## Density and mean nearest-neighbour distance for crystals of space group P3m1

For 10 crystals of space group P3m1 we ran CHGNet 0.3.0+D3(BJ) calculations in the chgnet package. The table shows the resulting density and mean nearest-neighbour distance. The mean atomic mass does not come out of the calculations but follows from the chemical formula.

```json
[
  {"crystal": "YAl2N3", "mean atomic mass (u)": 30.8, "density (g/cm³)": 3.99, "mean nearest-neighbour distance (Å)": 1.9436},
  {"crystal": "GaAlP2", "mean atomic mass (u)": 39.7, "density (g/cm³)": 3.27, "mean nearest-neighbour distance (Å)": 2.3526},
  {"crystal": "Y2GaN3", "mean atomic mass (u)": 48.3, "density (g/cm³)": 4.98, "mean nearest-neighbour distance (Å)": 2.1128},
  {"crystal": "Al2GaAs2P", "mean atomic mass (u)": 50.8, "density (g/cm³)": 3.90, "mean nearest-neighbour distance (Å)": 2.3947},
  {"crystal": "MgCd2S3", "mean atomic mass (u)": 57.6, "density (g/cm³)": 3.95, "mean nearest-neighbour distance (Å)": 2.4891},
  {"crystal": "GaInP2", "mean atomic mass (u)": 61.6, "density (g/cm³)": 4.59, "mean nearest-neighbour distance (Å)": 2.3966},
  {"crystal": "Mg2Zn3CdSe6", "mean atomic mass (u)": 69.2, "density (g/cm³)": 4.66, "mean nearest-neighbour distance (Å)": 2.4858},
  {"crystal": "TiSn2Se4S2", "mean atomic mass (u)": 73.9, "density (g/cm³)": 5.50, "mean nearest-neighbour distance (Å)": 2.6210},
  {"crystal": "WMoSe2S2", "mean atomic mass (u)": 83.6, "density (g/cm³)": 7.45, "mean nearest-neighbour distance (Å)": 2.4524},
  {"crystal": "HfSeS", "mean atomic mass (u)": 96.5, "density (g/cm³)": 7.09, "mean nearest-neighbour distance (Å)": 2.5700}
]
```

- If you compare pairs of crystals, the one with the higher mean atomic mass mostly also has the higher density.
- The tendency does not hold for Al2GaAs2P and YAl2N3. The mean atomic mass of Al2GaAs2P is 50.8 u and that of YAl2N3 is 30.8 u, but the density of Al2GaAs2P (3.90 g/cm³) is lower than that of YAl2N3 (3.99 g/cm³).
- Another exception is MgCd2S3: it has a higher mean atomic mass than Y2GaN3 (57.6 u versus 48.3 u), but its density is lower (3.95 g/cm³ versus 4.98 g/cm³).
- Why is MgCd2S3 less dense than Y2GaN3 when its atoms are heavier? The answer lies entirely in the volume. Each atom in MgCd2S3 takes up 24.22 Å³, in Y2GaN3 only 16.08 Å³.